We calculated the shear modulus, transverse speed of sound and Poisson's ratio of 9 crystals of space group P4/mmm with PET-OMat-S, using UPET 0.3.1, and list them in the following table.

| crystal | shear modulus (GPa) | transverse speed of sound (km/s) | Poisson's ratio |
|---|---|---|---|
| CoRh | 118.8 | 3.299 | −0.0512 |
| CoWSi2 | 74.9 | 2.775 | 0.3372 |
| Mn2PdIr | 62.0 | 2.315 | 0.3046 |
| Ti3Co | 51.2 | 3.025 | 0.3233 |
| Al4CuRh | 44.8 | 3.143 | 0.3182 |
| Ta2CoCu | 40.1 | 1.709 | 0.4009 |
| Hf3Mn | 40.0 | 1.760 | 0.3419 |
| Ca2Mn2N | 27.2 | 2.785 | 0.2380 |
| NaSrInHg | 7.3 | 1.115 | 0.3512 |

Crystals with a higher transverse speed of sound tend to have a lower Poisson's ratio. Exceptions exist. One is Ti3Co, whose transverse speed of sound of 3.025 km/s is higher than the 2.315 km/s of Mn2PdIr, while its Poisson's ratio of 0.3233 is higher than the 0.3046 of Mn2PdIr. CoRh has the highest transverse speed of sound (3.299 km/s) and NaSrInHg the lowest transverse speed of sound (1.115 km/s).